## Results for crystals that contain gold: mean nearest-neighbour distance, elastic constant C11 and density

We calculated the mean nearest-neighbour distance, elastic constant C11 and density of 6 crystals that contain gold with PBE, running VASP, and the values are set out in the table below.

| crystal | structure | mean nearest-neighbour distance (Å) | C11 (GPa) | density (g/cm³) |
|---|---|---|---|---|
| LuAu | CsCl type | 3.062 | 138.3 | 13.97 |
| SrAu2 | P6/mmm | 2.980 | 99.7 | 10.18 |
| AuSb2 | fluorite | 2.978 | 81.3 | 9.00 |
| LiZn2Au | Heusler | 2.697 | 87.4 | 9.20 |
| AgAuO | P4/mmm | 2.267 | 110.8 | 10.76 |
| Li7Au2N3 | R-3m | 2.048 | 106.6 | 5.68 |

The highest density in the table was that of LuAu, 13.97 g/cm³, and the lowest was that of Li7Au2N3, 5.68 g/cm³. The elastic constant C11 and the density went largely together: a higher elastic constant C11 usually came with a higher density. An exception was found in Li7Au2N3 and LiZn2Au. Although the elastic constant C11 was higher for Li7Au2N3 (106.6 GPa) than for LiZn2Au (87.4 GPa), the density of Li7Au2N3 was lower: 5.68 g/cm³ against 9.20 g/cm³.